# Density and volume per atom for a set of crystals that contain oxygen

Calculations with PBE in SIESTA 5.4.2 were carried out for 10 crystals that contain oxygen. The table gives the resulting density and volume per atom. The column for mean atomic mass requires no calculation of the kind described above. It is determined by the formula.

```
crystal              density (g/cm³)  volume per atom (Å³)  mean atomic mass (u)
HfIr2WO8 (Pmmm)                10.45                 11.59                  72.9
GaCd2AgO4 (P2/m)                7.48                 12.94                  58.3
Ba2TiPbO6 (Fm-3m)               7.03                 14.79                  62.6
La2TiZnO6 (R-3)                 6.40                 12.63                  48.7
Zn4CdO5 (R3m)                   5.68                 13.27                  45.4
LaZn3O4 (P-43m)                 5.59                 14.83                  49.9
NaNbO3 (R3m)                    4.27                 12.75                  32.8
Na2NbZnO4 (P-6m2)               3.90                 14.28                  33.5
Ca2ZnCl2O2 (I4/mmm)             3.48                 16.95                  35.5
TiO2 (P3_221)                   2.23                 19.82                  26.6
```

A larger volume per atom generally goes together with a lower density in this table. Comparing Ba2TiPbO6 with NaNbO3 gives a counterexample. The volume per atom is larger for Ba2TiPbO6 (14.79 Å³ against 12.75 Å³), while the density is higher (7.03 g/cm³ against 4.27 g/cm³). The higher density of Ba2TiPbO6 despite its larger volume per atom is explained by its mean atomic mass, which is 62.6 u, compared with 32.8 u for NaNbO3. TiO2 shows the largest volume per atom, 19.82 Å³, whereas HfIr2WO8 shows the smallest, 11.59 Å³.